For 17 crystals that contain fluorine I calculated the band gaps with MS2, using VASP. The results are in the table. The structures were relaxed beforehand with PBEsol, not with the method used here. Unlike the other columns, the mean atomic mass follows directly from the formula.

```
crystal	mean atomic mass (u)	band gap (eV)
CrMoN3F3 (Cm)	30.9	0.0
YAg2Te2F (Cmmm)	96.5	0.0
Co2PF (R-3m)	42.0	0.0
SrCdNF (R3m)	58.3	0.7
Li2MnO2F (Cc)	20.0	0.8
Rb2YTe2F (Cmmm)	89.0	1.1
MoTeN3F3 (Cm)	40.3	1.2
Na2YTe2F (Cmmm)	68.2	1.2
MnCoF4 (Cmmm)	31.6	1.5
SrPbNF (R3m)	82.0	1.6
InOF (R-3m)	49.9	1.7
SnF2 (P4_12_12)	52.2	3.1
CdF2 (fluorite)	50.1	3.3
LaOF (R-3m)	58.0	4.5
LuOF (R-3m)	70.0	5.3
YOF (R-3m)	41.3	5.3
CsRbSnF6 (P3m1)	50.1	6.0
```

Averaged over the 5 crystals that contain oxygen, the band gap is 3.5 eV. For the rest it is 1.6 eV. I see no clear relation between band gap and mean atomic mass in this table. Some of these crystals exist only on paper, and calculations of this kind cannot show which of them can be made.